Calculated electron affinity and band gap of films with (11-20) faces

Listed here are 8 films with (11-20) faces with their electron affinity and band gap, each obtained from a PBEsol calculation in VASP 6.6.1.

```
crystal,crystal structure,film,electron affinity (eV),band gap (eV)
NaS(11-20),P6_3/mmc,4.5 Å,1.96,1.763
SiGe3(11-20),P3m1,"7.9 Å, H-capped",3.33,1.361
Pb4SeS3(11-20),R-3m,8.4 Å,3.45,1.187
Si2Ge(11-20),P3m1,"7.8 Å, H-capped",3.49,1.125
SiGe2Sn(11-20),R3m,"8.2 Å, H-capped",3.53,0.988
Hg5Ge3Sn2S5(11-20),–,"9 Å, Sn at the surface",4.03,0.556
Hg2TeSe(11-20),P3m1,8.9 Å,4.47,0.757
MgHgO2(11-20),P3m1,10.1 Å,5.98,0.521
```

At 1.763 eV, the band gap of NaS(11-20) is the largest in the set, while MgHgO2(11-20) comes lowest with 0.521 eV. As a rule, a larger band gap goes along with a smaller electron affinity in this table. Against this trend, Hg2TeSe(11-20) has a larger band gap than Hg5Ge3Sn2S5(11-20) (0.757 eV and 0.556 eV), but its electron affinity of 4.47 eV is larger than the 4.03 eV of Hg5Ge3Sn2S5(11-20). Averaged over the 3 crystals that contain mercury, the band gap is 0.611 eV, compared with 1.285 eV for all others.